Below, 8 point defects in crystals that contain bromine are compared by their defect formation energy and density of states near the Fermi level. Every entry is a calculated result, obtained with PBE+D3(BJ) in VASP.

| crystal | crystal structure | defect | defect formation energy (eV) | DOS within 0.4 eV of the Fermi level (states/eV per atom) |
|---|---|---|---|---|
| YCBr | C2/m | C interstitial, cell of 25 atoms | 2.0 | 0.149 |
| ZrBr3 | P6_3/mcm | B interstitial, cell of 25 atoms | 3.6 | 0.260 |
| TiBr3 | R-3 | O interstitial, cell of 33 atoms | -1.9 | 0.503 |
| NbPBr | P-6m2 | Nb vacancy (next to 6 P), −0.75% biaxial strain in the (0001) plane, cell of 23 atoms | 2.2 | 0.539 |
| Sb4As3Br3 | C2/m | Sb vacancy (site 2 of 2), cell of 39 atoms | 0.7 | 0.202 |
| Sr2CuBr2O2 | I4/mmm | Br vacancy, cell of 34 atoms | 2.5 | 0.099 |
| ZrTiAs2Br2 | P2/m | Ti vacancy, cell of 23 atoms | 1.4 | 0.449 |
| IrRuBr6 | P-31m | Br vacancy, cell of 23 atoms | 2.4 | 0.510 |

The defect formation energy ranges from -1.9 eV for the O interstitial in TiBr3 to 3.6 eV for the B interstitial in ZrBr3. There is no discernible relation between the defect formation energy and the density of states near the Fermi level in these data.

The defect energies are for neutral defects. They refer to atoms exchanged with the pure elements.